### Transverse speed of sound and shear modulus for a set of crystals that contain vanadium

The table lists transverse speed of sound and shear modulus for 13 crystals that contain vanadium. All values were calculated with CHGNet 0.3.0 in the chgnet package.

```
crystal	transverse speed of sound (km/s)	shear modulus (GPa)
VGaO4 (Cmmm)	3.6	63.8
Ti2NbVO8 (Immm)	3.6	59.4
Sr3HfVO7 (I4mm)	3.1	58.7
TiVO4 (Pmmm)	3.6	55.2
TaNbVMoO8 (Cmm2)	2.7	45.4
MgVO3 (cubic perovskite)	3.5	44.8
Ta3VO10 (P1)	2.4	42.3
NbVIr2O8 (Immm)	2.1	36.2
Ta3VO8 (P2/m)	2.1	34.6
HfVO4 (Pmn2_1)	2.2	29.6
VFe (CsCl type)	2.0	29.5
VRu (CsCl type)	1.5	20.1
VN (rock salt)	1.4	12.2
```

A higher shear modulus mostly goes with a higher transverse speed of sound here. Compare NbVIr2O8 (shear modulus 36.2 GPa, transverse speed of sound 2.1 km/s) with HfVO4 (shear modulus 29.6 GPa, transverse speed of sound 2.2 km/s). NbVIr2O8 has the higher shear modulus, yet the lower transverse speed of sound. Averaged over the 10 crystals that contain oxygen, the transverse speed of sound is 2.9 km/s. Over the remaining crystals it is 1.6 km/s.